## Results for crystals of space group P3m1: elastic constant C44 and Young's modulus

The elastic constant C44 and Young's modulus of 10 crystals of space group P3m1 were computed in tblite at the GFN1-xTB level and are listed here.

| crystal | C44 (GPa) | Young's modulus (GPa) |
|---|---|---|
| Si2GeSn3 | 18.0 | 59 |
| Ga3InAsP3 | 28.2 | 89 |
| Si4GeSnC2 | 33.4 | 104 |
| Si5Ge3SnC3 | 27.4 | 110 |
| Si3SnC4 | 88.0 | 297 |
| Ga5InSbAs5 | 19.6 | 65 |
| B2AsN | 116.2 | 312 |
| Ga6SbAs2P3 | 24.5 | 75 |
| Si6GePb | 21.6 | 69 |
| AlGa5SbAs5 | 21.4 | 54 |

Crystals with a higher Young's modulus mostly have a higher elastic constant C44 as well. Si2GeSn3 and AlGa5SbAs5 run against this tendency: Si2GeSn3 has the higher Young's modulus (59 GPa against 54 GPa), yet its elastic constant C44 is lower, 18.0 GPa against 21.4 GPa.